Crystals that contain gallium compared by mean nearest-neighbour distance, shear modulus, elastic constant C13 and elastic constant C33

The table covers 6 crystals that contain gallium. For each one it lists the mean nearest-neighbour distance, shear modulus, elastic constant C13 and elastic constant C33, as calculated in SIESTA with PBE.

```json
[
  {"crystal": "GaInSb2", "structure": "R-3m", "mean nearest-neighbour distance (Å)": 2.97, "shear modulus (GPa)": 13.36, "C13 (GPa)": 48.62, "C33 (GPa)": 57},
  {"crystal": "GaP", "structure": "R-3m", "mean nearest-neighbour distance (Å)": 2.32, "shear modulus (GPa)": 46.96, "C13 (GPa)": 24.14, "C33 (GPa)": 165},
  {"crystal": "Al2GaSb3", "structure": "I-4m2", "mean nearest-neighbour distance (Å)": 2.71, "shear modulus (GPa)": 29.44, "C13 (GPa)": 33.36, "C33 (GPa)": 75},
  {"crystal": "AlGaPN", "structure": "P3m1", "mean nearest-neighbour distance (Å)": 2.06, "shear modulus (GPa)": 50.27, "C13 (GPa)": 51.64, "C33 (GPa)": 234},
  {"crystal": "GaAs", "structure": "wurtzite", "mean nearest-neighbour distance (Å)": 2.50, "shear modulus (GPa)": 37.27, "C13 (GPa)": 19.81, "C33 (GPa)": 128},
  {"crystal": "Ga2HgS4", "structure": "I-4", "mean nearest-neighbour distance (Å)": 2.37, "shear modulus (GPa)": 21.22, "C13 (GPa)": 29.57, "C33 (GPa)": 54}
]
```

Compare shear modulus and mean nearest-neighbour distance and you find that the higher the shear modulus, the smaller the mean nearest-neighbour distance, in most but not all cases. The tendency does not hold everywhere. Take Al2GaSb3 and Ga2HgS4: Al2GaSb3 has the higher shear modulus, 29.44 GPa against 21.22 GPa, but its mean nearest-neighbour distance of 2.71 Å is larger than the 2.37 Å of Ga2HgS4. The largest mean nearest-neighbour distance in the table belongs to GaInSb2, at 2.97 Å, and the smallest to AlGaPN, at 2.06 Å.